### Comparing lattice parameter b, density and lattice parameter a among crystals of space group Amm2 that contain selenium

For 6 crystals of space group Amm2 that contain selenium, the lattice parameter b, density and lattice parameter a were computed with rVV10. The program used was the unnamed code. The table summarises the results.

\begin{tabular}{lrrr}
\hline
crystal & b (Å) & density (g/cm³) & a (Å) \\
\hline
Hg2SeS & 3.78 & 8.558 & 3.91 \\
Cd2SeS & 3.88 & 5.749 & 3.94 \\
Ge2SeS & 4.02 & 4.638 & 4.05 \\
Sn2SeS & 4.24 & 5.387 & 4.27 \\
Pb2SeS & 4.27 & 7.669 & 4.44 \\
WMoSe6 & 4.87 & 6.108 & 4.96 \\
\hline
\end{tabular}

Sorted by lattice parameter a or by lattice parameter b, the crystals appear in precisely the same order. The lattice parameter a ranges from 3.91 Å for Hg2SeS to 4.96 Å for WMoSe6.